The table lists the degree of spin polarisation near the Fermi level and mean nearest-neighbour distance of 9 crystals of two elements, as calculated with PBE in Quantum ESPRESSO 7.5.

| crystal | degree of spin polarisation (%) | mean nearest-neighbour distance (Å) |
|---|---|---|
| FeAu7 (Im-3m) | 55.81 | 2.83 |
| CoGe (CsCl type) | 33.02 | 2.54 |
| FePt2 (P-3m1) | 37.12 | 2.65 |
| FeCo2 (P-3m1) | 66.65 | 2.48 |
| MnSi (P2_13) | 51.83 | 2.28 |
| FeNi2 (cubic Laves) | 73.24 | 2.45 |
| CrO2 (P4_2/mnm) | 100.00 | 1.91 |
| FeCo7 (Fmmm) | 72.19 | 2.48 |
| Au7Mo (Im-3m) | 27.07 | 2.86 |

Among the crystals listed, the degree of spin polarisation near the Fermi level is highest for CrO2 at 100.00 % and lowest for Au7Mo at 27.07 %. The degree of spin polarisation near the Fermi level mostly decreases as the mean nearest-neighbour distance increases.

An exception is FeCo7: its mean nearest-neighbour distance is larger than that of MnSi (2.48 Å against 2.28 Å), yet its degree of spin polarisation near the Fermi level is higher (72.19 % against 51.83 %). FeAu7 and CoGe also run counter to the tendency, since for FeAu7 a larger mean nearest-neighbour distance (2.83 Å vs. 2.54 Å for CoGe) is accompanied by a higher degree of spin polarisation near the Fermi level (55.81 % vs. 33.02 % for CoGe).